This table gives calculated values of the density of states near the Fermi level and Fermi velocity for 13 crystals of two elements. The calculations used rev-vdW-DF2 as implemented in VASP 6.6.1. The crystal structures had been relaxed with PBE before these calculations. The mean atomic mass follows from the formula alone and does not come from the calculations.

```
crystal	DOS within 0.2 eV of the Fermi level (states/eV per atom)	mean atomic mass (u)	mean Fermi velocity (×10⁵ m/s)
ScPt3 (Cu3Au type)	0.71	158	3.8
WMo (Cmmm)	0.55	140	7.6
Ir2P (antifluorite)	0.30	138	9.8
CuPt (Cmmm)	0.43	129	7.5
CuIr (Cmmm)	1.03	128	4.1
Ge3Pb (R3m)	0.17	106	6.2
HfN (rock salt)	0.31	96	10.6
Ba2N (R-3m)	0.62	96	2.8
ScAg (CsCl type)	0.87	76	4.2
CoCu (Cmmm)	1.05	61	3.1
Si2Sn (antifluorite)	0.62	58	10.4
MnNi (CsCl type)	0.78	57	3.5
Al2Ga (Immm)	0.40	41	13.1
```

Crystals with a higher density of states near the Fermi level tend to have a lower Fermi velocity. One counterexample is CuIr, whose density of states near the Fermi level of 1.03 states/eV per atom is higher than that of Ba2N (0.62 states/eV per atom), although its Fermi velocity, 4.1 ×10⁵ m/s, is higher than the 2.8 ×10⁵ m/s of Ba2N. Of the crystals in the table, Al2Ga has the highest Fermi velocity at 13.1 ×10⁵ m/s, and Ba2N has the lowest, at 2.8 ×10⁵ m/s.